Below are 8 crystals that contain nitrogen. The formation energy, density and volume per atom in the table come from PET-OMat-S calculations run in UPET 0.3.1. The mean atomic mass follows from the formula alone and was not computed.

```
crystal	structure	mean atomic mass (u)	formation energy (eV/atom)	density (g/cm³)	volume per atom (Å³)
Hf3TiN4	R-3m	79.92	-1.7900	11.868	11.18
NbWCN	Pmm2	75.69	-0.6092	11.576	10.86
ZrHfMoN3	P-3m1	67.95	-1.2798	9.995	11.29
Zr3HfN4	P-6m2	63.52	-1.7717	8.758	12.04
CrMo2N3	R32	47.65	-0.4931	8.343	9.48
Sc3GaIn2N6	C2/m	43.19	-0.8529	6.098	11.76
Y2AlGaN4	Cm	41.32	-1.0788	4.629	14.82
SrMg2N2	P-3m1	32.85	-0.7422	3.705	14.72
```

CrMo2N3 sits at the low end with a volume per atom of 9.48 Å³, and Y2AlGaN4 at the high end with 14.82 Å³. There is a tendency for the volume per atom to be smaller where the density is higher. Hf3TiN4 has a higher density than CrMo2N3 (11.868 g/cm³ vs. 8.343 g/cm³), yet the volume per atom of Hf3TiN4 is larger: 11.18 Å³ vs. 9.48 Å³. Although the atoms in Hf3TiN4 take up more room, Hf3TiN4 has the higher density because its atoms are heavier on average, 79.92 u compared with 47.65 u for CrMo2N3. Since density is mean atomic mass over volume per atom, that accounts for it fully.